### Calculated band gap and effective electron mass: crystals of three elements

The table below collects the band gap and effective electron mass for 9 crystals of three elements, computed with rev-vdW-DF2 in CP2K 2026.2. For the structures, we used ones already relaxed with PBE, a separate method from the one used here. One column doesn't come from the calculations at all. The mean atomic mass follows directly from each formula.

\begin{tabular}{lrrrr}
\hline
crystal & structure & band gap (eV) & electron mass (mₑ) & mean atomic mass (u) \\
\hline
Zn4TeSe3 & P-43m & 0.8 & 0.07 & 78.25 \\
Ga5InN6 & R3 & 1.1 & 0.11 & 45.62 \\
SiSnC2 & I-42d & 1.4 & 0.28 & 42.70 \\
HfSi4C5 & R3m & 1.3 & 0.69 & 35.09 \\
Y2Si2O7 & C2/m & 4.7 & 0.53 & 31.45 \\
SiGe3O8 & C2/m & 1.9 & 0.26 & 31.16 \\
ZnSiN2 & Pna2\_1 & 3.2 & 0.33 & 30.37 \\
Si4GeC5 & R3m & 1.8 & 0.32 & 24.50 \\
Li6BrF5 & P2/m & 3.0 & 0.73 & 18.04 \\
\hline
\end{tabular}

Nothing in the table has a band gap above that of Y2Si2O7, 4.7 eV, or below that of Zn4TeSe3, 0.8 eV. There's a trend here: go to a higher mean atomic mass and the band gap tends to be smaller. One exception is Y2Si2O7 against Si4GeC5: Y2Si2O7 has the higher mean atomic mass (31.45 u against 24.50 u), yet its band gap is larger, 4.7 eV against 1.8 eV. Similar mean atomic mass doesn't mean similar band gap, as Y2Si2O7 (31.45 u) and SiGe3O8 (31.16 u) show with a band gap of 4.7 eV and 1.9 eV respectively.